Results for crystals of space group P3m1: formation energy, elastic constant C12 and maximum zone-centre phonon frequency without LO shift

Below are the formation energy, elastic constant C12 and maximum zone-centre phonon frequency without LO shift of 8 crystals of space group P3m1, all calculated with PET-OMat-S+D3(BJ) using UPET.

\begin{tabular}{lrrr}
\hline
crystal & formation energy (eV/atom) & C12 (GPa) & max. phonon at Γ, no LO shift (cm⁻¹) \\
\hline
Ga3AsN4 & -0.171 & 103.28 & 621.8 \\
ZnCdNCl & -0.195 & 68.15 & 591.4 \\
LuY2Ni3Sb3 & -0.935 & 57.80 & 222.6 \\
SiGeP2 & -0.037 & 33.58 & 507.3 \\
CaMg2BiAs & -0.695 & 31.21 & 264.1 \\
Sn4Se3S5 & -0.472 & 31.21 & 337.1 \\
Ga4Se3S & -0.590 & 27.03 & 320.8 \\
Ga4TeSe2S & -0.500 & 23.18 & 308.4 \\
\hline
\end{tabular}

- Where the formation energy is higher, the maximum zone-centre phonon frequency without LO shift is mostly higher too.
- Against this trend, SiGeP2 has a maximum zone-centre phonon frequency without LO shift of 507.3 cm⁻¹, which is lower than the 621.8 cm⁻¹ of Ga3AsN4, although its formation energy of -0.037 eV/atom is higher than the -0.171 eV/atom of Ga3AsN4.
- Of the crystals in the table, SiGeP2 has the highest formation energy, at -0.037 eV/atom, and LuY2Ni3Sb3 has the lowest formation energy, at -0.935 eV/atom.